The table lists 14 point defects in crystals that contain oxygen together with their maximum gap near the Fermi level and change in volume per atom, calculated with PBE in Quantum ESPRESSO 7.5.

```
crystal    crystal structure                                                             defect  max. gap near the Fermi level (eV)  change in volume (%)
MgZnO2                   R3m  P-doped, +3% biaxial strain in the (0001) plane, cell of 28 atoms                                 0.7                  2.99
YTaO4                   P2/c                                                            12.5% N                                 2.4                  1.24
ZrHfO4                 P-4m2                                         Si-doped, cell of 24 atoms                                 3.7                 -3.40
AlGaIn2O6                 R3                                         Zr-doped, cell of 40 atoms                                 1.8                  3.78
MgZn5O6                 P3m1                                          P-doped, cell of 36 atoms                                 0.3                  3.23
Tl3AsO4                 P6_3                                         Si-doped, cell of 32 atoms                                 2.5                 -3.44
PbTiO3                  P4mm                                                           16.7% In                                 1.0                 -0.35
NaLiTa2O6                 R3                                         Mg-doped, cell of 40 atoms                                 3.3                 -1.41
SnO2                P4_2/mnm                                         In-doped, cell of 24 atoms                                 0.8                  1.67
VCrO4                   Cmcm                                                             25% Hf                                 0.7                  2.24
ZrO2                  P2_1/c                                                           12.5% Nb                                 3.0                 -0.85
BaZr2PbO6               Pmm2                                                            8.33% F                                 2.6                  0.64
ScAlO3                   R3c                                                           12.5% Co                                 1.9                 -0.03
YAlO3                   P3m1                                                            4.76% N                                 1.8                  0.59
```

- Of all crystals listed, Si-doped ZrHfO4 has the largest maximum gap near the Fermi level (3.7 eV) and P-doped MgZn5O6 the smallest (0.3 eV).
- The maximum gap near the Fermi level and the change in volume per atom tend to move in opposite directions across the table.
- A counterexample is provided by YTaO4 with 12.5% N and PbTiO3 with 16.7% In. The maximum gap near the Fermi level is 2.4 eV for YTaO4 with 12.5% N and 1.0 eV for PbTiO3 with 16.7% In, so that of YTaO4 with 12.5% N is larger. The change in volume per atom is 1.24 % for YTaO4 with 12.5% N and -0.35 % for PbTiO3 with 16.7% In, so that of YTaO4 with 12.5% N is larger.
- Averaged over the 3 crystals that contain zirconium, the maximum gap near the Fermi level is 3.1 eV, compared with 1.6 eV for the others.